Films that contain antimony: calculated electron affinity and minimum direct gap

The table below lists the electron affinity and minimum direct gap of 10 films that contain antimony, calculated with HSE06 in VASP. Before these calculations, all structures were relaxed with r2SCAN.

```
crystal            crystal structure    film  electron affinity (eV)  minimum direct gap (eV)
Ga4BSb2As3(11-20)                R3m   6.0 Å                   4.691                     0.60
AlSb(110)                zinc blende  10.9 Å                   4.125                     1.80
In3SbP2(010)                    Imm2  19.3 Å                   3.949                     0.99
Al4GaSb5(100)                   Imm2   8.7 Å                   3.879                     1.38
Al3Ga2Sb5(100)                  Imm2   8.7 Å                   3.829                     1.35
InCdSbS(11-20)                   R3m  11.0 Å                   3.792                     1.48
Al2SbAs(11-20)                  P3m1  12.5 Å                   3.676                     1.80
GaSb(110)                zinc blende   4.4 Å                   3.607                     1.98
InSb(11-20)                 wurtzite   9.2 Å                   3.530                     1.62
In3SbAsP(010)                     Cm   4.4 Å                   3.281                     2.24
```

In general, a larger minimum direct gap goes with a smaller electron affinity, although the trend is not strict. AlSb(110) and Al3Ga2Sb5(100) run against this tendency. AlSb(110) has the larger minimum direct gap of the two (1.80 eV and 1.35 eV), while its electron affinity is larger (4.125 eV and 3.829 eV). Of all entries, Ga4BSb2As3(11-20) shows the largest electron affinity and In3SbAsP(010) the smallest, with values of 4.691 eV and 3.281 eV.